Computed electron affinity, band gap and ionisation energy for films with (11-20) faces

The table below lists the electron affinity, band gap and ionisation energy of 12 films with (11-20) faces, which I calculated with HSE03 in VASP. The crystal structures had been relaxed with r2SCAN before these calculations.

```
crystal,crystal structure,film,electron affinity (eV),band gap (eV),ionisation energy (eV)
AlGaIn3P5(11-20),R3m,4.0 Å,3.464,2.5,5.93
AlGaPN(11-20),P3m1,7.0 Å,3.715,1.9,5.59
GeC5(11-20),P3m1,8.3 Å,4.174,1.0,5.16
MgZnO2(11-20),R3m,6.5 Å,3.152,3.3,6.42
CdHgSeS(11-20),R3m,4.2 Å,3.873,2.2,6.07
Cd2PCl(11-20),P3m1,8.6 Å,4.144,1.5,5.60
Ga5Sb2As2P(11-20),R3m,4.1 Å,3.612,1.8,5.44
Al2In3As5(11-20),R3m,4.2 Å,3.447,2.2,5.66
SnPb4Te3S2(11-20),R-3m,4.4 Å,3.369,1.6,5.01
Ge4SnTe4Se(11-20),R3m,4.2 Å,3.897,1.2,5.06
ZnHgTeSe(11-20),P3m1,8.6 Å,4.158,1.7,5.86
Cd2HgTeS2(11-20),P3m1,4.3 Å,3.527,2.5,6.01
```

Of the crystals in the table, MgZnO2(11-20) has the largest band gap (3.3 eV) and GeC5(11-20) the smallest (1.0 eV). In general, the ionisation energy is higher where the band gap is larger, though not in every case. For AlGaIn3P5(11-20) and CdHgSeS(11-20), the trend is reversed: AlGaIn3P5(11-20) has the larger band gap of the two (2.5 eV and 2.2 eV), but the ionisation energy of AlGaIn3P5(11-20) (5.93 eV) is lower than that of CdHgSeS(11-20) (6.07 eV).